**Computed band gap and effective electron mass for crystals of space group Imm2**

Using PBEsol as implemented in the unnamed code, we computed the band gap and effective electron mass of 11 crystals of space group Imm2. The table below summarizes these values.

```
crystal     band gap (eV)  electron mass (mₑ)
Ga5As4P              0.66                0.04
Al5Sb2As3            0.66                0.33
MgZnHgTe3            0.67                0.07
Mg2Zn2CdO5           0.85                0.21
MgZn2Te3             1.52                0.11
Au4Br3Cl             1.58                0.17
CsRbO2               1.73                0.60
CsRb5O6              1.78                0.65
K4ZrCO6              3.34                0.58
SrHfAl2O6            4.05                1.11
MgSiO3               4.57                0.37
```

Of the entries, 6 crystals contain oxygen, and their mean band gap is 2.72 eV, whereas the remaining crystals average 1.02 eV. The effective electron mass and the band gap largely move together, so a larger effective electron mass mostly comes with a larger band gap. An exception is Al5Sb2As3: its effective electron mass is larger than that of MgZn2Te3 (0.33 mₑ against 0.11 mₑ), yet its band gap is smaller (0.66 eV against 1.52 eV).